# The density and mean nearest-neighbour distance of crystals that contain magnesium

The following table lists 10 crystals that contain magnesium together with their density and mean nearest-neighbour distance, values that were obtained from LDA+SOC calculations carried out in VASP. It should be kept in mind that the mean atomic mass is determined by the formula and is not an outcome of the calculations.

```
crystal,structure,mean atomic mass (u),density (g/cm³),mean nearest-neighbour distance (Å)
MgSnBi2,R3m,140.2,6.48,2.851
MgSnSb2,R3m,96.6,4.78,2.759
MgPd3,Cu3Au type,85.9,9.85,2.736
MgTe,NiAs type,76.0,5.02,2.930
MgCdSe2,P3m1,73.7,4.64,2.566
MgZnSe2,P3m1,61.9,4.37,2.449
MgSe,rock salt,51.6,4.36,2.699
MgSnP2,R3m,51.2,3.48,2.473
MgBeSe2,P3m1,47.8,3.82,2.293
LiMgAs,half-Heusler,35.4,3.12,2.637
```

Looking across the table, the mean nearest-neighbour distance is mostly larger where the mean atomic mass is higher, even if this does not hold for every pair of crystals. An exception can be seen in MgZnSe2 compared with LiMgAs, since MgZnSe2 has a higher mean atomic mass (61.9 u as opposed to 35.4 u) but a smaller mean nearest-neighbour distance (2.449 Å as opposed to 2.637 Å).

Likewise, MgSnSb2 has a higher mean atomic mass than MgTe, with 96.6 u as opposed to 76.0 u, but its mean nearest-neighbour distance is smaller: 2.759 Å for MgSnSb2 and 2.930 Å for MgTe. Of all the crystals listed, MgTe shows the largest mean nearest-neighbour distance (2.930 Å), while the smallest mean nearest-neighbour distance belongs to MgBeSe2 (2.293 Å).